**Results for films with (110) faces that contain silicon: work function, surface energy and density of states near the Fermi level**

I ran PBEsol calculations in GPAW for 8 films with (110) faces that contain silicon, and the table gives the resulting work function, surface energy and density of states near the Fermi level.

| crystal | crystal structure | film | work function (eV) | surface energy (J/m²) | DOS within 0.2 eV of the Fermi level (states/eV per atom) |
|---|---|---|---|---|---|
| CoNi2Si6(110) | Immm | 6.2 Å | 4.944 | 1.39 | 0.2 |
| NiPdSiGe(110) | Pmm2 | 7.0 Å | 4.789 | 0.96 | 0.3 |
| NiCuSi(110) | half-Heusler | 9.5 Å | 4.790 | 1.61 | 0.5 |
| Ti2Si3Ge(110) | C222_1 | 11.9 Å | 4.812 | 1.90 | 0.6 |
| WSi2(110) | I4/mmm | 4.6 Å | 4.461 | 2.49 | 0.7 |
| TiSi(110) | rock salt | 5.3 Å | 4.481 | 2.18 | 0.8 |
| CoSi2(110) | P4/mmm | 3.8 Å | 4.905 | 1.67 | 0.6 |
| TaNiSi(110) | half-Heusler | 4.0 Å | 4.537 | 2.33 | 1.5 |

Of all the crystals in the table, CoNi2Si6(110) came out with the largest work function, 4.944 eV, while WSi2(110) came out with the smallest work function, 4.461 eV. Crystals with a higher density of states near the Fermi level mostly had a smaller work function. This did not hold for CoSi2(110) compared with NiPdSiGe(110). With a higher density of states near the Fermi level of 0.6 states/eV per atom against 0.3 states/eV per atom, CoSi2(110) still had a larger work function, 4.905 eV against 4.789 eV. Another exception was TaNiSi(110). Its density of states near the Fermi level of 1.5 states/eV per atom was higher than the 0.7 states/eV per atom of WSi2(110), but its work function, 4.537 eV, was larger than the 4.461 eV of WSi2(110).